# Mean nearest-neighbour distance and minimum optical phonon frequency computed for elemental crystals

I calculated the mean nearest-neighbour distance and minimum optical phonon frequency of 12 elemental crystals with PBE, using VASP 6.6.1, and the values are collected in the table below.

```
crystal,structure,mean nearest-neighbour distance (Å),min. optical phonon at Γ (cm⁻¹)
Hg,P6/mmm,3.266,11.7
Nb,P6/mmm,2.679,-168.0
Pd,P6_3/mmc,2.781,50.9
Si,P4_32_12,2.377,103.6
Rh,P6_3/mmc,2.704,89.1
Si,Ia-3,2.338,155.8
Ta,P6/mmm,2.731,-105.7
Se,P3_221,2.404,86.8
Te,P3_221,2.891,82.0
Au,P6_3/mmc,2.913,24.0
C,I4/mmm,1.524,758.8
Ge,I4/mmm,2.495,70.8
```

Where the mean nearest-neighbour distance is larger, the minimum optical phonon frequency is mostly lower. An exception I noticed is Te: its mean nearest-neighbour distance of 2.891 Å is above the 2.679 Å of Nb, but its minimum optical phonon frequency, 82.0 cm⁻¹, is higher than the −168.0 cm⁻¹ I get for Nb. The same happens with Rh and Ge. The mean nearest-neighbour distance is 2.704 Å for Rh and 2.495 Å for Ge, so the mean nearest-neighbour distance of Rh is larger, and still the minimum optical phonon frequency of Rh (89.1 cm⁻¹) is higher than that of Ge (70.8 cm⁻¹). The mean nearest-neighbour distance ranges from 1.524 Å for C up to 3.266 Å for Hg. A quick word on the phonon frequencies in the table: where a value is negative, it stands for an imaginary frequency, and that tells us the structure isn't stable as it stands.